Listed below are 11 point defects in crystals that contain antimony with their defect formation energy, outward shift of the neighbours and maximum shift of a host atom, as obtained from SevenNet-0 calculations in SevenNet 0.13.0.

| crystal | crystal structure | defect | defect formation energy (eV) | mean outward shift of neighbours (Å) | max. shift of a host atom (Å) |
|---|---|---|---|---|---|
| HfTiCuSb3 | Pmm2 | Hf-on-Ti antisite, cell of 24 atoms | 0.081 | 0.079 | 0.12 |
| Na2Mn2SbAs | P4mm | Mn vacancy, cell of 23 atoms | 0.082 | -0.039 | 0.19 |
| InSb | wurtzite | In-on-Sb antisite, cell of 36 atoms | 0.530 | -0.003 | 0.02 |
| Al2SbAs | P-4m2 | Sb-on-As antisite, cell of 32 atoms | 0.619 | 0.163 | 0.16 |
| GaInSb2 | R3m | Sb-on-In antisite, cell of 28 atoms | 0.674 | 0.069 | 0.13 |
| Mg3Sb2 | P-3m1 | Mg vacancy (7-fold site), cell of 29 atoms | 0.796 | -0.040 | 0.21 |
| InBi2SbTe6 | – | Te vacancy (next to 3 Bi, 1 In and 2 Sb), sheet, cell of 19 atoms | 0.852 | 0.016 | 0.19 |
| AlGaInSb3 | Cm | In vacancy (site 2 of 2), cell of 23 atoms | 1.125 | -0.290 | 0.33 |
| Ga2SbAs | P-4m2 | Sb vacancy, cell of 31 atoms | 1.804 | -0.525 | 0.74 |
| Al2SbP | P-4m2 | Al-on-P antisite, cell of 32 atoms | 2.408 | 0.171 | 0.18 |
| ZrCoSb | half-Heusler | Sb-on-Co antisite, cell of 24 atoms | 2.943 | 0.220 | 0.28 |

The highest defect formation energy in the table is found for the Sb-on-Co antisite in ZrCoSb (2.943 eV), the lowest for the Hf-on-Ti antisite in HfTiCuSb3 (0.081 eV). Crystals with a larger maximum shift of a host atom tend to have a higher defect formation energy as well. An exception to this tendency is the Mn vacancy in Na2Mn2SbAs: its maximum shift of a host atom is larger than that of the Sb-on-In antisite in GaInSb2 (0.19 Å against 0.13 Å), yet its defect formation energy is lower (0.082 eV against 0.674 eV).

The defects are neutral, and their energies are given for atoms exchanged with the pure elements.